### Point defects in crystals that contain germanium and their change in volume per atom and distance to the site's neighbours

The table lists the change in volume per atom and distance to the site's neighbours of 8 point defects in crystals that contain germanium, as calculated with PET-OMat-S in UPET.

| crystal | crystal structure | defect | change in volume (%) | mean distance to neighbours (Å) |
|---|---|---|---|---|
| GeO2 | P3_121 | Zn-doped, cell of 27 atoms | 1.527 | 1.905 |
| Ge2N2O | Cmc2_1 | 4.17% P | 0.947 | 2.263 |
| Si5Ge3 | Pm | 5% As | 0.587 | 2.489 |
| Si5Ge | P-3m1 | Bi-doped, cell of 48 atoms | 1.434 | 2.643 |
| Ge3N4 | P6_3/m | 6.25% C | 0.993 | 1.883 |
| SiGe | P3m1 | P-doped, cell of 36 atoms | -0.103 | 2.414 |
| Ge | R-3m | 6.25% Ga, +1.6% biaxial strain in the (111) plane | -0.168 | 2.484 |
| CdGeP2 | I-42d | 25% Si | 2.045 | 2.509 |

In the present data, the distance to the site's neighbours and the change in volume per atom are not related in any evident way. Although the distance to the site's neighbours is almost equal for Ge with 6.25% Ga (2.484 Å) and CdGeP2 with 25% Si (2.509 Å), the change in volume per atom differs markedly, being -0.168 % and 2.045 % respectively. For the 3 crystals that contain silicon, the mean distance to the site's neighbours amounts to 2.515 Å. For all others it is 2.209 Å.